All values of mean nearest-neighbour distance, elastic constant C12, shear modulus and elastic constant C44 in the table refer to 19 crystals of four elements and were computed with SevenNet at the SevenNet-l3i5 level.

| crystal | mean nearest-neighbour distance (Å) | C12 (GPa) | shear modulus (GPa) | C44 (GPa) |
|---|---|---|---|---|
| Zr2HfTi2N5 (R-3m) | 2.213 | 157 | 124.2 | 147 |
| K3Ta2NbO9 (P-3m1) | 2.183 | 99 | 109.8 | 136 |
| BaSrZr2O6 (P4/mmm) | 2.278 | 77 | 85.8 | 70 |
| Ba2HfCrO6 (P4/mmm) | 2.178 | 112 | 80.0 | 85 |
| Ba2ZrNbO6 (Fm-3m) | 2.255 | 91 | 72.6 | 60 |
| Ba3TaRu2O9 (P4/mmm) | 2.175 | 118 | 67.8 | 68 |
| Sr2CaRu3O9 (P4/mmm) | 2.139 | 119 | 52.5 | 51 |
| Mg4TiSiO8 (P3m1) | 1.835 | 70 | 48.7 | 48 |
| TiCrNi2Sb2 (R3m) | 2.564 | 94 | 46.7 | 52 |
| ScFe2RuO6 (R3) | 2.019 | 157 | 46.5 | 47 |
| MgZn3SnO6 (R3m) | 2.024 | 129 | 42.8 | 48 |
| AlIn2Cu3O6 (P-3m1) | 1.922 | 96 | 41.3 | 25 |
| Fe2BiSbO6 (R3) | 2.019 | 137 | 38.8 | 35 |
| AlAgPtRu2 (I4mm) | 2.656 | 153 | 35.6 | 66 |
| Mg2SnPF3 (P4/mmm) | 2.420 | 24 | 31.8 | 18 |
| CoPtSeO (R3m) | 2.101 | 44 | 28.7 | 20 |
| SrSc2HfGe2 (I4mm) | 2.925 | 62 | 25.1 | 22 |
| Zr3Cu3AuPb2 (P-62m) | 2.669 | 83 | 21.0 | 26 |
| AlCo2Ag2Bi (P3m1) | 2.531 | 72 | 13.7 | 6 |

The highest elastic constant C44 in the table is found for Zr2HfTi2N5, at 147 GPa, and the lowest for AlCo2Ag2Bi, at 6 GPa. A higher elastic constant C44 is mostly found in crystals whose shear modulus is also higher. For Mg4TiSiO8 and AlAgPtRu2 the tendency does not hold. With 48.7 GPa, the shear modulus of Mg4TiSiO8 is higher than the 35.6 GPa of AlAgPtRu2, yet its elastic constant C44, 48 GPa, is lower than 66 GPa.